# Calculated change in volume per atom and distance to the site's neighbours of point defects in crystals that contain carbon

This table gives the change in volume per atom and distance to the site's neighbours of 10 point defects in crystals that contain carbon. The values come from PET-MAD-S 1.6 calculations run in UPET 0.3.1.

\begin{tabular}{lrrrr}
\hline
crystal & crystal structure & defect & change in volume (\%) & mean distance to neighbours (Å) \\
\hline
Si3Ge2Sn2C3 & P3m1 & 25\% Al & 0.15 & 2.45 \\
Ti2CO & R-3m & P-doped, cell of 28 atoms & 3.84 & 2.29 \\
TaC & rock salt & Zr-doped, cell of 54 atoms & 0.61 & 2.29 \\
TiAl2W3C2 & P-3m1 & 25\% O & -1.74 & 2.20 \\
VC & rock salt & Ta-doped, cell of 32 atoms & 2.10 & 2.13 \\
VWC2 & Pmm2 & 12.5\% Cr & -0.62 & 2.12 \\
Zr2Al4C5 & R-3m & B-doped, cell of 33 atoms & 1.14 & 2.07 \\
SiC & P6\_3mc & 12.5\% B & 2.83 & 2.01 \\
Si4SnC5 & I-4m2 & N-doped, cell of 50 atoms & -0.50 & 1.93 \\
SiC7 & P-43m & P-doped, cell of 32 atoms & 4.14 & 1.85 \\
\hline
\end{tabular}

The largest value of the change in volume per atom is 4.14 %, for P-doped SiC7. The smallest is −1.74 %, for TiAl2W3C2 with 25% O. No clear link between the change in volume per atom and the distance to the site's neighbours appears in these data.